# Chlorine vacancies: computed maximum atomic spin moment, defect formation energy and maximum gap near the Fermi level

For 13 chlorine vacancies, the maximum atomic spin moment, defect formation energy and maximum gap near the Fermi level given here come from PBEsol calculations run in VASP.

| crystal | crystal structure | defect | max. spin moment of an atom (μB) | defect formation energy (eV) | max. gap near the Fermi level (eV) |
|---|---|---|---|---|---|
| Na6BrCl5 | C2/m | Cl vacancy (site 1 of 3), cell of 35 atoms | 0.013 | 4.43 | 3.40 |
| Cs2SnCl6 | Fm-3m | Cl vacancy, cell of 35 atoms | 0.288 | 2.23 | 1.77 |
| Na3Li3I2Cl4 | P2/m | Cl vacancy (site 2 of 2), cell of 23 atoms | 0.024 | 4.39 | 1.49 |
| AlCl3 | – | Cl vacancy, sheet, cell of 31 atoms | 0.087 | 1.83 | 2.94 |
| CsMnCl3 | R3m | Cl vacancy (site 1 of 3), cell of 29 atoms | 4.329 | 3.38 | 1.07 |
| Cs3Rb3IBr2Cl3 | Cmm2 | Cl vacancy (next to 2 Br, 4 Cl, 4 Cs and 4 Rb), cell of 35 atoms | 0.012 | 4.41 | 3.24 |
| Sr2NCl | R-3m | Cl vacancy, +1% biaxial strain in the (0001) plane, cell of 27 atoms | 0.017 | 4.46 | 0.59 |
| NaMnCl3 | R-3 | Cl vacancy, cell of 29 atoms | 4.392 | 3.63 | 1.49 |
| LiCl | Immm | Cl vacancy, −2% biaxial strain in the (110) plane, cell of 31 atoms | 0.010 | 0.82 | 3.90 |
| Cs2NaAlCl6 | Fm-3m | Cl vacancy, cell of 29 atoms | 0.158 | 3.99 | 2.87 |
| NaCl | rock salt | Cl vacancy, cell of 31 atoms | 0.012 | 0.76 | 3.88 |
| K2PdCl4 | P4/mmm | Cl vacancy, cell of 27 atoms | 0.581 | 2.51 | 1.63 |
| CsCl | rock salt | Cl vacancy, cell of 31 atoms | 0.012 | 0.32 | 4.12 |

A larger maximum gap near the Fermi level generally goes with a smaller maximum atomic spin moment across these crystals. The Cl vacancy in Cs2SnCl6 and the Cl vacancy in Sr2NCl go against this tendency: the Cl vacancy in Cs2SnCl6 has the larger maximum gap near the Fermi level (1.77 eV against 0.59 eV), yet its maximum atomic spin moment is larger (0.288 μB against 0.017 μB). The maximum atomic spin moment of the Cl vacancy in NaMnCl3, 4.392 μB, is the largest maximum atomic spin moment listed, while that of the Cl vacancy in LiCl, 0.010 μB, is the smallest maximum atomic spin moment.